# The mean nearest-neighbour distance, formation energy and density of crystals that contain copper, as calculated

Below, the mean nearest-neighbour distance, formation energy and density are listed for 12 crystals that contain copper. These values were obtained from calculations with r2SCAN in VASP. No calculation was needed for the mean atomic mass, since it follows from the formula.

```json
[
  {"crystal": "GaInCu2O4 (C2/m)", "mean nearest-neighbour distance (Å)": 1.9023, "formation energy (eV/atom)": -1.4166, "mean atomic mass (u)": 46.95, "density (g/cm³)": 6.31},
  {"crystal": "GaInCu2O4 (P-3m1)", "mean nearest-neighbour distance (Å)": 1.9077, "formation energy (eV/atom)": -1.3897, "mean atomic mass (u)": 46.95, "density (g/cm³)": 6.31},
  {"crystal": "NaIn2CuTe2Se2 (C2)", "mean nearest-neighbour distance (Å)": 2.5827, "formation energy (eV/atom)": -0.6335, "mean atomic mass (u)": 91.16, "density (g/cm³)": 4.99},
  {"crystal": "Al4CuIr (Pmmn)", "mean nearest-neighbour distance (Å)": 2.5058, "formation energy (eV/atom)": -0.5009, "mean atomic mass (u)": 60.62, "density (g/cm³)": 6.16},
  {"crystal": "Ga6Cu2As3PTe4 (Fmm2)", "mean nearest-neighbour distance (Å)": 2.4760, "formation energy (eV/atom)": -0.3889, "mean atomic mass (u)": 81.97, "density (g/cm³)": 5.53},
  {"crystal": "In2CuBiSe2 (I-4m2)", "mean nearest-neighbour distance (Å)": 2.6054, "formation energy (eV/atom)": -0.3252, "mean atomic mass (u)": 110.02, "density (g/cm³)": 6.33},
  {"crystal": "CaCu4Pt (P-6m2)", "mean nearest-neighbour distance (Å)": 2.5749, "formation energy (eV/atom)": -0.3242, "mean atomic mass (u)": 81.56, "density (g/cm³)": 8.78},
  {"crystal": "Cu3BiS4 (P-43m)", "mean nearest-neighbour distance (Å)": 2.3301, "formation energy (eV/atom)": -0.2912, "mean atomic mass (u)": 65.98, "density (g/cm³)": 5.41},
  {"crystal": "CuAu2Sn3 (P6_3/mmc)", "mean nearest-neighbour distance (Å)": 2.6986, "formation energy (eV/atom)": -0.1081, "mean atomic mass (u)": 135.60, "density (g/cm³)": 10.49},
  {"crystal": "CuAuSn2 (P3m1)", "mean nearest-neighbour distance (Å)": 2.6636, "formation energy (eV/atom)": -0.0814, "mean atomic mass (u)": 124.48, "density (g/cm³)": 9.96},
  {"crystal": "Cu8Si3Ge (I4mm)", "mean nearest-neighbour distance (Å)": 2.3881, "formation energy (eV/atom)": 0.0608, "mean atomic mass (u)": 55.44, "density (g/cm³)": 7.13},
  {"crystal": "NbCu6Mo (P4/mmm)", "mean nearest-neighbour distance (Å)": 2.5460, "formation energy (eV/atom)": 0.2232, "mean atomic mass (u)": 71.27, "density (g/cm³)": 9.20}
]
```

Where the mean atomic mass is higher, the mean nearest-neighbour distance is mostly larger too. Against this tendency, Ga6Cu2As3PTe4 has a higher mean atomic mass than NbCu6Mo (81.97 u against 71.27 u) and still a smaller mean nearest-neighbour distance (2.4760 Å against 2.5460 Å). The mean nearest-neighbour distance ranges from 1.9023 Å for GaInCu2O4 (C2/m) to 2.6986 Å for CuAu2Sn3.